This table holds the work function and density of states near the Fermi level of 9 films that contain carbon, calculated with PBEsol in CP2K 2026.2. The structures were relaxed beforehand with r2SCAN, not with the method used here.

```
crystal          crystal structure    film  work function (eV)  DOS within 0.2 eV of the Fermi level (states/eV per atom)
HfTiC(010)                    Cmmm   7.6 Å                 3.5                                                      0.895
Ta2C(10-10)              CdI2 type  10.7 Å                 3.7                                                      0.689
Nb2CN(100)                    Imm2   6.0 Å                 4.1                                                      0.655
TiTaC2(110)                 P4/mmm   8.8 Å                 4.1                                                      0.224
HfTaC2(11-20)                 R-3m   6.4 Å                 3.9                                                      0.402
ZrHf2CN(11-20)                 R3m   4.9 Å                 3.4                                                      0.895
Nb2SbC(11-20)             P6_3/mmc   8.3 Å                 4.3                                                      0.641
Ti3MoSi2C6(100)                 C2   4.8 Å                 4.3                                                      0.332
Mo6C5(110)                    C2/m  13.2 Å                 4.1                                                      0.434
```

On the whole, the work function is smaller where the density of states near the Fermi level is higher. I note Nb2SbC(11-20) against TiTaC2(110) as an exception: the density of states near the Fermi level is 0.641 states/eV per atom vs. 0.224 states/eV per atom, so the density of states near the Fermi level of Nb2SbC(11-20) is higher, while its work function, 4.3 eV, is larger than the 4.1 eV I get for TiTaC2(110). Among the entries, 3 crystals contain hafnium. Their mean density of states near the Fermi level is 0.731 states/eV per atom, while the others average 0.496 states/eV per atom.